**Calculated values of effective hole mass and band gap for crystals that contain zinc**

For 7 crystals that contain zinc, the effective hole mass and band gap were calculated with PW91, using GPAW 26.7.0. The results are collected in the following table. All structures used here had first been relaxed with PBE. The mean atomic mass was derived from the formula of each crystal rather than from the calculations.

| crystal | structure | hole mass (mₑ) | band gap (eV) | mean atomic mass (u) |
|---|---|---|---|---|
| Zn5Hg3S8 | P3m1 | 0.3 | 0.5 | 74 |
| ZnCd3Se4 | Cm | 0.2 | 0.6 | 90 |
| ZnBe2Cd4HgSe8 | Cm | 0.2 | 0.6 | 85 |
| Zn3HgS4 | P3m1 | 0.4 | 0.8 | 66 |
| ZnGaInTe4 | I-4 | 0.2 | 0.9 | 109 |
| Zn6TeSO4 | Cm | 2.2 | 0.9 | 51 |
| ZnAl2P2I2 | C2 | 0.8 | 1.1 | 62 |

Crystals with a higher mean atomic mass tended to have a smaller effective hole mass.